Here are 8 films that contain aluminium with their ionisation energy and band gap. The values come from LDA calculations run in CP2K 2026.2. The crystal structures were relaxed with r2SCAN beforehand.

| crystal | crystal structure | film | ionisation energy (eV) | band gap (eV) |
|---|---|---|---|---|
| AlCuS2(110) | I-42d | 3.7 Å | 6.0 | 2.703 |
| Al2O3(11-20) | R3m | 7.5 Å | 6.9 | 3.194 |
| AlGa2In2P5(11-20) | R3m | 6.0 Å | 5.6 | 0.552 |
| GaAlN2(11-20) | R3m | 6.3 Å | 6.0 | 2.020 |
| AlInO3(11-20) | R3m | 11.4 Å | 6.7 | 1.531 |
| AlGaAsP(11-20) | P3m1 | 5.9 Å | 5.6 | 1.001 |
| AlInBSb3(010) | Cm | 8.3 Å | 4.9 | 0.391 |
| AlN(110) | zinc blende | 9.3 Å | 5.8 | 2.695 |

The ionisation energy runs from 4.9 eV for AlInBSb3(010) up to 6.9 eV for Al2O3(11-20). There is a rough trend. A higher ionisation energy usually comes with a larger band gap. AlInO3(11-20) and AlN(110) go against this. AlInO3(11-20) has the higher ionisation energy of the two (6.7 eV against 5.8 eV), yet its band gap is smaller: 1.531 eV against 2.695 eV.